## Computed band gap and effective hole mass for crystals that contain zinc

For 10 crystals that contain zinc, we calculated band gap and effective hole mass with vdW-DF-C09 in SIESTA. The results are in the table. All crystal structures had been relaxed with PBEsol before these calculations.

| crystal | structure | band gap (eV) | hole mass (mₑ) |
|---|---|---|---|
| MgZnSn2O6 | R3 | 1.96 | 2.056 |
| ZnGeSn2O6 | R3 | 1.88 | 1.742 |
| ZnPbSb4O12 | P-31m | 1.84 | 1.458 |
| Ta2Zn3CdN6 | C2 | 1.48 | 1.246 |
| ZnGeN2 | R-3m | 0.76 | 0.613 |
| Ta2ZnCd3N6 | C2/m | 0.94 | 0.542 |
| MgZn4Se4S | R3m | 1.63 | 0.316 |
| ZnCdSe2 | P6_3mc | 0.81 | 0.220 |
| Zn5Te4S | R3m | 0.68 | 0.212 |
| Zn2CdHgTe4 | R3m | 0.39 | 0.112 |

The band gap and the effective hole mass mostly go together: a larger band gap usually means a larger effective hole mass. MgZn4Se4S and ZnGeN2 break the trend. With 1.63 eV, the band gap of MgZn4Se4S is larger than the 0.76 eV of ZnGeN2. The effective hole mass of MgZn4Se4S is smaller, though: 0.316 mₑ against 0.613 mₑ. Crystals that contain oxygen (3 of them) average 1.752 mₑ in effective hole mass, the rest 0.466 mₑ. Across the table, the effective hole mass ranges from 0.112 mₑ for Zn2CdHgTe4 to 2.056 mₑ for MgZnSn2O6.